### Films with (11-20) faces: electron affinity, ionisation energy and minimum direct gap

For 8 films with (11-20) faces, the electron affinity, ionisation energy and minimum direct gap were computed at the rev-vdW-DF2 level with CP2K. The results are collected in the table. The crystal structures were relaxed beforehand with PBE.

```json
[
  {"crystal": "ScAl2InN4(11-20)", "crystal structure": "R-3m", "film": "6.2 Å", "electron affinity (eV)": 4.644, "ionisation energy (eV)": 4.81, "minimum direct gap (eV)": 0.21},
  {"crystal": "Al2Ga2Sb3As(11-20)", "crystal structure": "R3m", "film": "10.8 Å", "electron affinity (eV)": 4.153, "ionisation energy (eV)": 4.78, "minimum direct gap (eV)": 0.65},
  {"crystal": "InAuTeSe(11-20)", "crystal structure": "R3m", "film": "9.1 Å", "electron affinity (eV)": 4.661, "ionisation energy (eV)": 5.30, "minimum direct gap (eV)": 0.74},
  {"crystal": "CaGa2As2(11-20)", "crystal structure": "R-3m", "film": "4.0 Å", "electron affinity (eV)": 3.257, "ionisation energy (eV)": 4.23, "minimum direct gap (eV)": 1.02},
  {"crystal": "AlInAsP(11-20)", "crystal structure": "P3m1", "film": "10.3 Å", "electron affinity (eV)": 4.158, "ionisation energy (eV)": 5.27, "minimum direct gap (eV)": 1.21},
  {"crystal": "Ge5Sn(11-20)", "crystal structure": "P3m1", "film": "6.3 Å, H-capped", "electron affinity (eV)": 3.886, "ionisation energy (eV)": 4.82, "minimum direct gap (eV)": 1.26},
  {"crystal": "AlBPN(11-20)", "crystal structure": "P3m1", "film": "9.5 Å", "electron affinity (eV)": 3.664, "ionisation energy (eV)": 5.33, "minimum direct gap (eV)": 1.66},
  {"crystal": "Zn4CdSe5(11-20)", "crystal structure": "R3m", "film": "4.1 Å", "electron affinity (eV)": 3.807, "ionisation energy (eV)": 5.97, "minimum direct gap (eV)": 2.16}
]
```

Where the minimum direct gap is larger, the ionisation energy is, as a rule, higher too. An exception is formed by CaGa2As2(11-20) and ScAl2InN4(11-20): the minimum direct gap of CaGa2As2(11-20) (1.02 eV) is larger than that of ScAl2InN4(11-20) (0.21 eV), yet its ionisation energy (4.23 eV) is lower than that of ScAl2InN4(11-20) (4.81 eV).